Below are 7 crystals of space group R3m. Their density of states near the Fermi level and density come from SCAN calculations carried out in VASP.

```json
[
  {"crystal": "V2AlC", "DOS within 0.2 eV of the Fermi level (states/eV per atom)": 0.52, "density (g/cm³)": 4.96},
  {"crystal": "Nb2AlC", "DOS within 0.2 eV of the Fermi level (states/eV per atom)": 0.36, "density (g/cm³)": 6.47},
  {"crystal": "HfVWC2", "DOS within 0.2 eV of the Fermi level (states/eV per atom)": 0.29, "density (g/cm³)": 12.28},
  {"crystal": "Si3Pb", "DOS within 0.2 eV of the Fermi level (states/eV per atom)": 0.05, "density (g/cm³)": 5.02},
  {"crystal": "Si3C", "DOS within 0.2 eV of the Fermi level (states/eV per atom)": 0.15, "density (g/cm³)": 2.74},
  {"crystal": "Ta2AlC", "DOS within 0.2 eV of the Fermi level (states/eV per atom)": 0.31, "density (g/cm³)": 11.82},
  {"crystal": "MgIn3Pt2", "DOS within 0.2 eV of the Fermi level (states/eV per atom)": 0.40, "density (g/cm³)": 10.03}
]
```

HfVWC2 has the highest density in the table, 12.28 g/cm³, and Si3C the lowest, 2.74 g/cm³. The density and the density of states near the Fermi level vary here without a clear connection. V2AlC and Si3Pb show that a similar density need not mean a similar density of states near the Fermi level. The densities are 4.96 g/cm³ and 5.02 g/cm³, the densities of states near the Fermi level 0.52 states/eV per atom and 0.05 states/eV per atom.